Crystals of two elements compared by transverse speed of sound and density

Each row is one of 11 crystals of two elements, with its calculated transverse speed of sound and density. The method was PET-MAD-S 1.6, and the program was UPET 0.3.1.

```
crystal,transverse speed of sound (km/s),density (g/cm³)
Pt5Rh (P4/mmm),1.555,19.7
WC (rock salt),2.821,15.7
Ta2C (CdI2 type),2.880,15.0
Th2Zn (I4/mcm),1.549,11.0
PtSn2 (fluorite),1.464,10.6
TiRu (CsCl type),3.475,8.5
NbN (WC type),4.915,8.1
AlCu (NiAs type),3.074,5.7
LiGa (Fd-3m),2.988,4.3
Al7Ru (Cmmm),3.701,4.1
TiS2 (Fd-3m),3.241,3.2
```

The density of Pt5Rh is the highest here, at 19.7 g/cm³. That of TiS2 is the lowest, at 3.2 g/cm³. Crystals with a higher density tend to have a lower transverse speed of sound. Exceptions exist. Take WC: its density, 15.7 g/cm³, is higher than that of PtSn2, 10.6 g/cm³. Yet its transverse speed of sound, 2.821 km/s, is higher than that of PtSn2, 1.464 km/s. TiRu and LiGa likewise go against the tendency. With 8.5 g/cm³, TiRu has the higher density of the two. LiGa has 4.3 g/cm³. Yet the transverse speed of sound of TiRu, 3.475 km/s, is higher than that of LiGa, 2.988 km/s.